We calculated the densities of states near the Fermi level of 8 crystals that contain carbon with r2SCAN in the unnamed plane-wave code. The results are collected in the table below. The structures used here are not relaxed with the same method. They were relaxed earlier with rVV10. The column with the mean atomic mass was not calculated. It is obtained from the formula of each crystal.

```
crystal      structure  DOS within 0.2 eV of the Fermi level (states/eV per atom)  mean atomic mass (u)
SiC              P-6m2                                                      0.085                 20.05
Si4GeC3           P3m1                                                      0.183                 27.63
Si3GeSnC3         P3m1                                                      0.192                 38.95
Si2GeSnC2         P3m1                                                      0.288                 45.26
V3GeSnC3          P3m1                                                      0.593                 47.52
Nb2Si3Sn2C3       P3m1                                                      0.613                 54.35
Sn2C3             R-3m                                                      0.230                 54.69
GePb4C3           P3m1                                                      0.300                117.18
```

As a rule of thumb for this table, the higher the mean atomic mass, the higher the density of states near the Fermi level. Not every pair of crystals follows it. Sn2C3 and V3GeSnC3 do not follow this tendency. Sn2C3 has the higher mean atomic mass (54.69 u against 47.52 u), but its density of states near the Fermi level is lower (0.230 states/eV per atom against 0.593 states/eV per atom). Compare Nb2Si3Sn2C3 and Sn2C3. Their mean atomic masses are close, 54.35 u against 54.69 u. Their densities of states near the Fermi level are not: 0.613 states/eV per atom against 0.230 states/eV per atom. The highest density of states near the Fermi level in the table belongs to Nb2Si3Sn2C3 (0.613 states/eV per atom), and the lowest to SiC (0.085 states/eV per atom). If we take the 5 crystals that contain tin, their average density of states near the Fermi level is 0.383 states/eV per atom. The remaining crystals average 0.189 states/eV per atom.